Each row of the table is one of 17 crystals that contain germanium. The columns give density of states near the Fermi level, mean nearest-neighbour distance and formation energy, calculated with LDA and the program SIESTA 5.4.2.

| crystal | structure | DOS within 0.2 eV of the Fermi level (states/eV per atom) | mean nearest-neighbour distance (Å) | formation energy (eV/atom) |
|---|---|---|---|---|
| ZrSi4Ge2C3 | Imm2 | 0.3 | 2.012 | 0.08 |
| ZrSi3Ge2C2 | P3m1 | 0.3 | 2.102 | 0.10 |
| Ba2GeSnO6 | P4/mmm | 0.1 | 2.123 | -2.55 |
| MgGeI2O2 | Pmm2 | 0.4 | 2.267 | -1.74 |
| BeGeAs2 | R3m | 0.0 | 2.283 | -0.08 |
| Ge6SnC | P3m1 | 0.1 | 2.296 | 0.28 |
| Ni3PtSi2Ge2 | Pm | 0.3 | 2.308 | -0.47 |
| Ni2PtSi4Ge | P2/m | 0.3 | 2.316 | -0.33 |
| NiPdSiGe | Pm | 0.3 | 2.356 | -0.43 |
| CoPtSiGe | Pmn2_1 | 0.3 | 2.362 | -0.49 |
| NiIrGe | P6_3/mmc | 0.6 | 2.464 | -0.11 |
| LiAlGe | half-Heusler | 0.0 | 2.563 | -0.35 |
| Ti2NbGe6 | C222 | 0.3 | 2.635 | -0.48 |
| GePbBiAs | R3m | 0.3 | 2.641 | 0.07 |
| MgZnGeSb2 | P-6m2 | 0.4 | 2.646 | 0.10 |
| GeSnBi2S5 | R3m | 0.1 | 2.701 | -0.44 |
| Li2CdGe | Heusler | 0.3 | 2.702 | -0.33 |

We look for a trend between the mean nearest-neighbour distance and the density of states near the Fermi level. This table shows none. The mean nearest-neighbour distance hardly separates MgGeI2O2 from BeGeAs2: 2.267 Å against 2.283 Å. The density of states near the Fermi level separates them clearly: 0.4 states/eV per atom against 0.0 states/eV per atom.